**Results for crystals with the rock-salt structure: shortest interatomic distance and band gap**

For 11 crystals with the rock-salt structure, shortest interatomic distance and band gap were calculated with PBE using the unnamed plane-wave code. The results are given below.

```
crystal  shortest distance (Å)  band gap (eV)
MgO                       2.13            4.5
KBr                       3.35            4.3
LiI                       3.01            4.2
SrO                       2.60            3.3
CaS                       2.86            2.4
YN                        2.45            0.2
HfC                       2.33            0.0
TaC                       2.24            0.0
CdTe                      3.06            0.0
SnC                       2.40            0.0
ZrSi                      2.70            0.0
```

The largest shortest interatomic distance in the table belongs to KBr (3.35 Å), the smallest to MgO (2.13 Å). Band gap and shortest interatomic distance do not follow each other in any evident way here.